Calculations with SCAN, performed in VASP, yield the formation energy and volume per atom of the 10 crystals that contain aluminium listed below.

<table>
<tr><th>crystal</th><th>structure</th><th>formation energy (eV/atom)</th><th>volume per atom (Å³)</th></tr>
<tr><td>AlInBiAs</td><td>R3m</td><td>-0.188</td><td>29.951</td></tr>
<tr><td>Al4SbAs3</td><td>Amm2</td><td>-0.468</td><td>24.372</td></tr>
<tr><td>SrAlGeH</td><td>P3m1</td><td>-0.602</td><td>19.397</td></tr>
<tr><td>TiAl4</td><td>I4/mmm</td><td>-0.187</td><td>16.131</td></tr>
<tr><td>Al2Co</td><td>antifluorite</td><td>-0.283</td><td>14.475</td></tr>
<tr><td>Ti2Al2Cu2PdPt</td><td>P-4m2</td><td>-0.811</td><td>13.969</td></tr>
<tr><td>LiAl2Ir</td><td>Heusler</td><td>-0.913</td><td>13.294</td></tr>
<tr><td>LaMgAlO4</td><td>I4mm</td><td>-2.784</td><td>11.928</td></tr>
<tr><td>ScAl3O6</td><td>Cm</td><td>-3.414</td><td>9.604</td></tr>
<tr><td>GaAlN2</td><td>R-3m</td><td>-0.828</td><td>8.781</td></tr>
</table>

A higher formation energy goes, as a rule, with a larger volume per atom. The tendency does not hold for TiAl4 and Al4SbAs3. With a formation energy of -0.187 eV/atom, TiAl4 exceeds Al4SbAs3 (-0.468 eV/atom), but the volume per atom of TiAl4, 16.131 Å³, is smaller than that of Al4SbAs3, 24.372 Å³.